I calculated the mean nearest-neighbour distance, density and minimum direct gap of 9 crystals that contain arsenic with PBE, using VASP 6.6.1, and the table lists the results. The column of mean atomic mass needs no calculation, since the formula fixes it.

| crystal | structure | mean nearest-neighbour distance (Å) | density (g/cm³) | mean atomic mass (u) | minimum direct gap (eV) |
|---|---|---|---|---|---|
| CaCdAsBr | Pmm2 | 2.7179 | 3.49 | 77 | 1.469 |
| Al4In4SbAs7 | Pm | 2.5473 | 4.64 | 76 | 0.274 |
| Al3Ga4As7 | R3m | 2.4840 | 4.43 | 63 | 0.600 |
| Al4SbAs3 | Pmm2 | 2.5100 | 3.76 | 57 | 0.878 |
| Ba3AsPO8 | R3m | 1.8762 | 5.23 | 50 | 4.328 |
| Al6Sb2AsP3 | C2 | 2.4627 | 3.29 | 48 | 0.867 |
| LiBeAs | P4/nmm | 2.4439 | 3.47 | 30 | 1.304 |
| LiZnAsO4 | I-4 | 1.8075 | 3.72 | 30 | 3.338 |
| AsH4F | P6_3mc | 1.3409 | 1.02 | 16 | 4.909 |

A higher mean atomic mass mostly goes with a larger mean nearest-neighbour distance in this table. The mean nearest-neighbour distance of Al3Ga4As7 is smaller than that of Al4SbAs3 (2.4840 Å against 2.5100 Å), even though Al3Ga4As7 has the higher mean atomic mass (63 u against 57 u).